# Results: maximum gap near the Fermi level and maximum atomic spin moment of point defects in crystals that contain sulfur

Calculated values of maximum gap near the Fermi level and maximum atomic spin moment are given for 9 point defects in crystals that contain sulfur. All calculations were carried out in VASP at the r2SCAN level. All structures were relaxed beforehand with PBEsol, and these geometries were kept for the present calculations.

| crystal | crystal structure | defect | max. gap near the Fermi level (eV) | max. spin moment of an atom (μB) |
|---|---|---|---|---|
| PbSO3 | P2_1/m | Ga-doped, cell of 30 atoms | 1.5 | 0.452 |
| Mo4Se7S | – | Mo vacancy (next to 6 Se), sheet, cell of 35 atoms | 0.6 | 0.266 |
| NaS | P6_3/mmc | Sb-doped, +1% biaxial strain in the (0001) plane, cell of 32 atoms | 0.7 | 0.264 |
| Mg6TeSe3S2 | P3m1 | Sb-doped, cell of 36 atoms | 2.4 | 0.209 |
| ZrHfS4 | P2_1/m | In-doped, cell of 24 atoms | 0.8 | 0.254 |
| BaLa2MnS5 | I4/mcm | Lu-doped, cell of 36 atoms | 0.9 | 4.130 |
| Al2CdS4 | I-4 | Au-doped, cell of 35 atoms | 2.4 | 0.292 |
| MgCdSeS | P3m1 | Cu-doped, cell of 36 atoms | 1.7 | 0.371 |
| Li5PS4Cl2 | Amm2 | 6.25% Bi | 0.7 | 0.533 |

For the crystals listed here, the maximum gap near the Fermi level and the maximum atomic spin moment appear to be unrelated.